# Results for crystals that contain bismuth: elastic constant C44, volume per atom and shear modulus

Calculations with r2SCAN+rVV10 in VASP 6.6.1 gave the elastic constant C44, volume per atom and shear modulus of the 6 crystals that contain bismuth listed here.

\begin{tabular}{lrrrr}
\hline
crystal & structure & C44 (GPa) & volume per atom (Å³) & shear modulus (GPa) \\
\hline
Ca3BiN & Pm-3m & 55.5 & 23.29 & 54 \\
YBi & rock salt & 25.4 & 31.21 & 37 \\
Bi2Te2Se & R-3m & 17.5 & 33.09 & 19 \\
BaPbBi2 & P4/mmm & 25.8 & 33.37 & 18 \\
PdBi2 & I4/mmm & 13.4 & 24.71 & 16 \\
InBi & zinc blende & 20.8 & 38.09 & 16 \\
\hline
\end{tabular}

Crystals with a higher shear modulus mostly had a higher elastic constant C44 as well. YBi was an exception when compared with BaPbBi2. Its shear modulus was higher, 37 GPa against 18 GPa, and yet its elastic constant C44 was lower, 25.4 GPa against 25.8 GPa. Of all entries, the elastic constant C44 of Ca3BiN was highest (55.5 GPa), and that of PdBi2 was lowest (13.4 GPa).